## Elastic constant C12 and Poisson's ratio in a set of crystals that contain potassium

This table covers 17 crystals that contain potassium. For each crystal it gives the elastic constant C12 and Poisson's ratio. The values come from calculations with PBEsol, run in Quantum ESPRESSO 7.5.

| crystal | C12 (GPa) | Poisson's ratio |
|---|---|---|
| KSr2AsBr2 (P-6m2) | 21 | 0.2724 |
| KMgBi (P4/nmm) | 7 | 0.2366 |
| K3IO (Pm-3m) | 10 | 0.2238 |
| K2MgI4 (I4/mmm) | 6 | 0.3368 |
| K2SrNb2O7 (I4/mmm) | 52 | 0.2686 |
| KLiTe (P6_3/mmc) | 13 | 0.2107 |
| KCu4S3 (P4/mmm) | 26 | 0.3225 |
| KClO3 (R3m) | 13 | 0.2359 |
| KMgF3 (cubic perovskite) | 40 | 0.2346 |
| KScTe2 (R-3m) | 18 | 0.2493 |
| KBa2BrO6 (Fm-3m) | 40 | 0.2996 |
| KLiTe (P4/nmm) | 8 | 0.2541 |
| KGeI3 (cubic perovskite) | 7 | 0.2716 |
| KAsF6 (R-3) | -1 | 0.1477 |
| KInS2 (R-3m) | 37 | 0.2742 |
| KBrO3 (R3m) | 14 | 0.2160 |
| KTaO2 (P6_3/mmc) | 107 | 0.2351 |

The Poisson's ratio ranges from 0.1477 for KAsF6 to 0.3368 for K2MgI4. No clear link between the elastic constant C12 and the Poisson's ratio appears in this table.